Crystals of three elements: calculated band gaps

Listed below are 9 crystals of three elements together with their band gaps, as calculated with HSE06+D3(BJ) in VASP 6.6.1. Before these calculations, all structures were relaxed with PBE. Only the mean atomic mass is not a calculated quantity here. It is determined by the chemical formula.

\begin{tabular}{lrr}
\hline
crystal & mean atomic mass (u) & band gap (eV) \\
\hline
Au2BrCl (P4/mmm) & 127.3 & 0.00 \\
InCuSe2 (P3m1) & 84.1 & 0.00 \\
GaBBi2 (P3m1) & 124.6 & 0.00 \\
GaInAs2 (P3m1) & 83.6 & 0.16 \\
LiInTe2 (I4/mcm) & 94.2 & 1.14 \\
Cs5AgS3 (P-62m) & 96.5 & 1.76 \\
Si2GeC3 (P3m1) & 27.5 & 2.17 \\
GaCuO2 (P6\_3/mmc) & 41.3 & 2.22 \\
AlB3N4 (R3m) & 14.4 & 4.23 \\
\hline
\end{tabular}

There is a general tendency for the mean atomic mass to be lower where the band gap is larger. A counterexample is provided by Cs5AgS3 and InCuSe2. With a band gap of 1.76 eV, Cs5AgS3 lies above InCuSe2 at 0.00 eV, but its mean atomic mass, at 96.5 u, is higher than the 84.1 u found for InCuSe2. If we separate out the 3 crystals that contain indium, their mean band gap comes to 0.43 eV, while the rest average 1.73 eV.